Work function and density of states near the Fermi level of films with (11-20) faces that contain nitrogen: calculated values

For 16 films with (11-20) faces that contain nitrogen, the work function and density of states near the Fermi level were computed at the PBE level with GPAW. The values are given in the table. The calculations were carried out on structures relaxed with PBEsol.

```json
[
  {"crystal": "NbN(11-20)", "crystal structure": "WC type", "film": "8.8 Å", "work function (eV)": 4.064, "DOS within 0.2 eV of the Fermi level (states/eV per atom)": 0.55},
  {"crystal": "In2SbN(11-20)", "crystal structure": "R3m", "film": "7.8 Å", "work function (eV)": 4.018, "DOS within 0.2 eV of the Fermi level (states/eV per atom)": 0.15},
  {"crystal": "Ta3W2N5(11-20)", "crystal structure": "–", "film": "7 Å, W at the surface", "work function (eV)": 4.778, "DOS within 0.2 eV of the Fermi level (states/eV per atom)": 0.52},
  {"crystal": "GaBSbN(11-20)", "crystal structure": "P3m1", "film": "5.2 Å", "work function (eV)": 4.453, "DOS within 0.2 eV of the Fermi level (states/eV per atom)": 0.14},
  {"crystal": "Ca2N(11-20)", "crystal structure": "R-3m", "film": "8.9 Å", "work function (eV)": 2.282, "DOS within 0.2 eV of the Fermi level (states/eV per atom)": 0.33},
  {"crystal": "TaN(11-20)", "crystal structure": "WC type", "film": "5.9 Å", "work function (eV)": 4.365, "DOS within 0.2 eV of the Fermi level (states/eV per atom)": 0.55},
  {"crystal": "B3PN2(11-20)", "crystal structure": "P3m1", "film": "4.1 Å", "work function (eV)": 5.113, "DOS within 0.2 eV of the Fermi level (states/eV per atom)": 0.13},
  {"crystal": "ZrWN2(11-20)", "crystal structure": "P-6m2", "film": "7.3 Å", "work function (eV)": 2.922, "DOS within 0.2 eV of the Fermi level (states/eV per atom)": 0.28},
  {"crystal": "TiVCN(11-20)", "crystal structure": "R3m", "film": "8.8 Å", "work function (eV)": 3.772, "DOS within 0.2 eV of the Fermi level (states/eV per atom)": 0.42},
  {"crystal": "TaNbN2(11-20)", "crystal structure": "P-6m2", "film": "8.9 Å", "work function (eV)": 4.001, "DOS within 0.2 eV of the Fermi level (states/eV per atom)": 0.37},
  {"crystal": "TaNbCN(11-20)", "crystal structure": "R3m", "film": "7.8 Å", "work function (eV)": 3.887, "DOS within 0.2 eV of the Fermi level (states/eV per atom)": 0.40},
  {"crystal": "Sr2N(11-20)", "crystal structure": "R-3m", "film": "5.7 Å", "work function (eV)": 2.255, "DOS within 0.2 eV of the Fermi level (states/eV per atom)": 0.63},
  {"crystal": "WN(11-20)", "crystal structure": "WC type", "film": "7.1 Å", "work function (eV)": 4.534, "DOS within 0.2 eV of the Fermi level (states/eV per atom)": 0.61},
  {"crystal": "Ba4Ca6N5(11-20)", "crystal structure": "–", "film": "9 Å, Ba at the surface", "work function (eV)": 2.005, "DOS within 0.2 eV of the Fermi level (states/eV per atom)": 0.35},
  {"crystal": "ZnSnN2(11-20)", "crystal structure": "P-6m2", "film": "7.3 Å", "work function (eV)": 4.435, "DOS within 0.2 eV of the Fermi level (states/eV per atom)": 0.25},
  {"crystal": "TaWN2(11-20)", "crystal structure": "P3m1", "film": "4.5 Å", "work function (eV)": 3.518, "DOS within 0.2 eV of the Fermi level (states/eV per atom)": 0.36}
]
```

The work function ranged from 2.005 eV for Ba4Ca6N5(11-20) to 5.113 eV for B3PN2(11-20). We found no systematic connection between the density of states near the Fermi level and the work function here.